Using GPAW with local orbitals with PBEsol, I obtained electron affinity, surface energy and band gap for 9 films that contain indium. These are listed in the table.

| crystal | crystal structure | film | electron affinity (eV) | surface energy (J/m²) | band gap (eV) |
|---|---|---|---|---|---|
| InAuTe2(11-20) | P3m1 | 9.1 Å | 4.05 | 0.14 | 0.91 |
| NaInTeSe(100) | C2/m | 8.0 Å | 3.99 | 0.19 | 1.79 |
| In2TeS(110) | Pmn2_1 | 7.8 Å | 4.55 | 0.28 | 0.76 |
| In2BSb3(100) | Imm2 | 4.2 Å | 3.73 | 0.42 | 0.92 |
| InAlSb2(11-20) | P3m1 | 4.5 Å | 3.58 | 0.45 | 1.48 |
| In3Sb2As(010) | Imm2 | 20.3 Å | 4.27 | 0.47 | 0.18 |
| AlInSbAs(11-20) | P3m1 | 8.6 Å | 3.75 | 0.54 | 1.22 |
| InAs(110) | zinc blende | 10.8 Å | 4.09 | 0.59 | 0.71 |
| Al3InN4(010) | Cm | 4.8 Å | 4.15 | 2.15 | 1.14 |

The largest band gap in the table belongs to NaInTeSe(100) (1.79 eV), the smallest to In3Sb2As(010) (0.18 eV). As a rule, the band gap is smaller where the electron affinity is larger, though not in every case. This does not hold for NaInTeSe(100) and In2BSb3(100). Although NaInTeSe(100) has the larger electron affinity (3.99 eV against 3.73 eV), its band gap of 1.79 eV is larger than that of In2BSb3(100), 0.92 eV. Comparing Al3InN4(010) with InAuTe2(11-20) gives another exception. Al3InN4(010) has the larger electron affinity, 4.15 eV compared with 4.05 eV. Its band gap, however, is larger, with 1.14 eV for Al3InN4(010) and 0.91 eV for InAuTe2(11-20). Among the entries, 3 crystals contain arsenic. Their mean band gap comes to 0.70 eV, while the remaining crystals give 1.17 eV.